Crystals of two elements compared by Young's modulus, bulk modulus and Poisson's ratio

The table lists Young's modulus, bulk modulus and Poisson's ratio for 8 crystals of two elements, all calculated at the SevenNet-l3i5 level with SevenNet 0.13.0.

| crystal | Young's modulus (GPa) | bulk modulus (GPa) | Poisson's ratio |
|---|---|---|---|
| Y6O (P-31m) | 21.9 | 36 | 0.399 |
| CdSe (zinc blende) | 37.4 | 45 | 0.360 |
| Mg2Pt (P6_222) | 55.5 | 77 | 0.380 |
| OsSi (P2_13) | 162.7 | 145 | 0.313 |
| CoGe (CsCl type) | 62.0 | 190 | 0.446 |
| CoNi4 (I4/m) | 253.7 | 222 | 0.309 |
| Zr3O2 (R-3c) | 176.0 | 228 | 0.371 |
| FePt3 (Cu3Au type) | 276.1 | 302 | 0.348 |

The bulk modulus ranges from 36 GPa for Y6O to 302 GPa for FePt3. Broadly, where the bulk modulus is higher, the Young's modulus is higher too. Compare CoGe with OsSi. The bulk modulus of CoGe is 190 GPa, that of OsSi 145 GPa, and yet the Young's modulus of CoGe (62.0 GPa) is lower than that of OsSi (162.7 GPa).